Crystals that contain oxygen: effective hole mass, band gap and effective electron mass

Calculations with AM05 in VASP provide the effective hole mass, band gap and effective electron mass of 8 crystals that contain oxygen, which are given in the table below. Before the present calculations, all structures were relaxed with PBEsol. The column with the mean atomic mass requires no calculation, since it is determined by the formula alone.

```
crystal           hole mass (mₑ)  band gap (eV)  electron mass (mₑ)  mean atomic mass (u)
Al4GaIn3O12 (R3)            2.59            2.7                0.30                 35.70
Sr2NbBiO6 (I4/m)            0.43            2.1                0.57                 57.31
Al4Ga3InO12 (R3)            2.24            3.5                0.33                 31.20
AlBiO3 (R3c)                1.61            2.9                0.41                 56.79
AlGa2InO6 (R3)              1.57            2.7                0.26                 37.72
YAlO3 (R-3c)                0.93            5.1                1.06                 32.78
TiO2 (C2/m)                 3.74            2.8                1.98                 26.62
TeH2O3 (P1)                 2.52            3.5                0.87                 29.60
```

TiO2 shows the largest effective hole mass in the table (3.74 mₑ), while the smallest belongs to Sr2NbBiO6 (0.43 mₑ). A tendency can be seen in the table: a higher mean atomic mass mostly comes with a smaller effective hole mass. Not every pair follows this pattern. For Al4GaIn3O12 the mean atomic mass is 35.70 u and for Al4Ga3InO12 it is 31.20 u, so Al4GaIn3O12 has the higher mean atomic mass, yet the effective hole mass of Al4GaIn3O12, 2.59 mₑ, is larger than the 2.24 mₑ of Al4Ga3InO12. Whether all of these crystals can actually be made is not shown by calculations of this kind, and some of them exist only on paper.